Films with (111) faces and their calculated net spin moment per atom and work function

Listed in this table are 10 films with (111) faces, together with their net spin moment per atom and work function. All values were calculated with PBEsol using VASP.

```json
[
  {"crystal": "Fe(111)", "crystal structure": "bcc", "film": "5.6 Å", "net moment per atom (μB)": 2.374, "work function (eV)": 4.11},
  {"crystal": "Ni(111)", "crystal structure": "–", "film": "10 Å, Ni at the surface", "net moment per atom (μB)": 0.645, "work function (eV)": 5.21},
  {"crystal": "TaNi2Si3(111)", "crystal structure": "–", "film": "12 Å, Ta at the surface", "net moment per atom (μB)": 0.193, "work function (eV)": 3.96},
  {"crystal": "Ti2Co3Pt15(111)", "crystal structure": "–", "film": "11 Å, Ti at the surface", "net moment per atom (μB)": 0.421, "work function (eV)": 5.37},
  {"crystal": "Ni3Pt(111)", "crystal structure": "Cu3Au type", "film": "8.3 Å", "net moment per atom (μB)": 0.630, "work function (eV)": 5.35},
  {"crystal": "Ni3Cu2Au3(111)", "crystal structure": "–", "film": "9 Å, Ni at the surface", "net moment per atom (μB)": 0.220, "work function (eV)": 4.95},
  {"crystal": "NbMnPt6(111)", "crystal structure": "–", "film": "9 Å, Nb at the surface", "net moment per atom (μB)": 0.559, "work function (eV)": 5.48},
  {"crystal": "Fe3Ge(111)", "crystal structure": "–", "film": "8 Å, Fe at the surface", "net moment per atom (μB)": 1.663, "work function (eV)": 4.77},
  {"crystal": "TaMnPt6(111)", "crystal structure": "–", "film": "9 Å, Ta at the surface", "net moment per atom (μB)": 0.551, "work function (eV)": 5.56},
  {"crystal": "Fe9Pt5Ru6(111)", "crystal structure": "–", "film": "11 Å, Ru at the surface", "net moment per atom (μB)": 1.057, "work function (eV)": 5.35}
]
```

The net spin moment per atom and the work function do not appear to be related in any systematic way here.